Exercise: net spin moments per atom of crystals of space group P4_2/mnm

Below are 18 crystals of space group P4_2/mnm. Their net spin moments per atom were computed at the PBEsol level with VASP. The mean atomic mass is not a calculated result. It follows directly from the chemical formula.

```
crystal	net moment per atom (μB)	mean atomic mass (u)
Fe2TeO6	0.296	37
CoSb2O6	0.341	44
Nb2CoO6	0.333	38
Ta2CoO6	0.333	57
Li2CrF6	0.222	20
Tl3Co	0.230	168
Li2MnF6	0.333	20
VCr2O6	0.556	28
V2MoO6	0.044	33
Nb2NiO6	0.222	38
Li2VF6	0.111	20
Nb2MnO6	0.556	37
MoO2	0.617	43
VO2	0.330	28
Li2MoF6	0.222	25
V2MoSe6	0.068	75
Ta2NiO6	0.222	57
CoF2	0.000	32
```

Does the net spin moment per atom follow the mean atomic mass? For these crystals, no clear pattern emerges. Consider only the 11 crystals that contain oxygen. Their mean net spin moment per atom comes to 0.350 μB. The remaining crystals give a mean of 0.169 μB.